## Table of band gaps, crystals of space group Cmmm that contain oxygen

Calculations with PBEsol in CP2K 2026.2 gave the band gaps shown here. The set covers 12 crystals of space group Cmmm that contain oxygen. Relaxation of the structures preceded these runs and used PBE. The column of mean atomic mass needs no calculation. The formula fixes it.

```
crystal    mean atomic mass (u)  band gap (eV)
TiVO4                     27.13          0.000
HfGeO4                    52.52          1.289
GeSn3O8                   46.40          0.480
TaWO4                     71.46          0.000
HfW3S4O4                  76.85          0.000
Lu3TaO7                   74.35          2.919
SrCaZr2O6                 40.61          3.224
TaVO4                     49.31          0.000
Ta2O5                     63.13          2.062
CrW2O9                    46.97          0.000
HfSnO4                    60.20          1.964
W2MoO9                    50.64          0.244
```

Among the 4 crystals that contain tungsten, the mean band gap is 0.061 eV. Among the others it is 1.492 eV. No clear trend links the mean atomic mass to the band gap here.

Band gaps calculated with PBEsol are usually smaller than measured ones.